Calculated density of states near the Fermi level and mean nearest-neighbour distance of crystals that contain iridium

The table lists the density of states near the Fermi level and mean nearest-neighbour distance of 12 crystals that contain iridium, calculated with PBEsol in the unnamed plane-wave code. The mean atomic mass needs no calculation of the crystal. The formula gives it.

| crystal | mean atomic mass (u) | DOS within 0.2 eV of the Fermi level (states/eV per atom) | mean nearest-neighbour distance (Å) |
|---|---|---|---|
| HoIr2Sn2 (I4/mmm) | 157.36 | 1.43 | 2.7386 |
| NiIrW2 (Pmmm) | 154.65 | 0.70 | 2.6354 |
| TiIrSi (P-62m) | 89.39 | 0.68 | 2.4834 |
| IrMo3 (P-6m2) | 120.02 | 0.94 | 2.7270 |
| Co3Ir (Cmmm) | 92.25 | 1.38 | 2.5245 |
| AlIr7 (Fm-3m) | 171.57 | 0.77 | 2.7027 |
| Al2Ir (P4/mmm) | 82.06 | 0.32 | 2.5443 |
| Pt7Ir (Cmmm) | 194.72 | 1.65 | 2.7401 |
| IrSn2 (fluorite) | 143.21 | 0.44 | 2.7487 |
| TiIrSi2 (Pmmm) | 74.06 | 0.54 | 2.6042 |
| AgIrSi2 (Pmn2_1) | 89.06 | 0.34 | 2.4078 |
| Al4CuIr5 (P4/mmm) | 113.26 | 0.28 | 2.5525 |

Of these, IrSn2 has the largest mean nearest-neighbour distance (2.7487 Å) and AgIrSi2 the smallest mean nearest-neighbour distance (2.4078 Å). Crystals with a larger mean nearest-neighbour distance mostly have a higher mean atomic mass. The tendency does not hold for IrSn2 against AlIr7. With a mean nearest-neighbour distance of 2.7487 Å against 2.7027 Å, IrSn2 still has a mean atomic mass of 143.21 u, which is lower than the 171.57 u of AlIr7. Another exception follows from TiIrSi2 and TiIrSi. Although TiIrSi2 has a larger mean nearest-neighbour distance (2.6042 Å, against 2.4834 Å for TiIrSi), its mean atomic mass is lower: 74.06 u against 89.39 u. With almost equal mean nearest-neighbour distance, 2.7270 Å for IrMo3 and 2.7401 Å for Pt7Ir, the two still differ clearly in mean atomic mass, 120.02 u against 194.72 u.